# Table of calculated density of states near the Fermi level and Fermi velocity: crystals of the NiAs type

We calculate the density of states near the Fermi level and Fermi velocity of 7 crystals of the NiAs type with revPBE, using FLEUR MaX-R8.1, and collect the values in the table below. All calculations use structures relaxed beforehand with PBE.

```
crystal	DOS within 0.2 eV of the Fermi level (states/eV per atom)	mean Fermi velocity (×10⁵ m/s)
InP	0.36	6.4
CaSi	0.35	9.3
LiAg	0.32	10.3
TaC	0.42	4.7
SiGe	0.37	11.2
TaP	0.36	3.7
NbN	0.20	4.6
```

Of all entries, SiGe reaches the highest Fermi velocity (11.2 ×10⁵ m/s), while TaP shows the lowest (3.7 ×10⁵ m/s). Across these crystals, knowing the density of states near the Fermi level tells little about the Fermi velocity.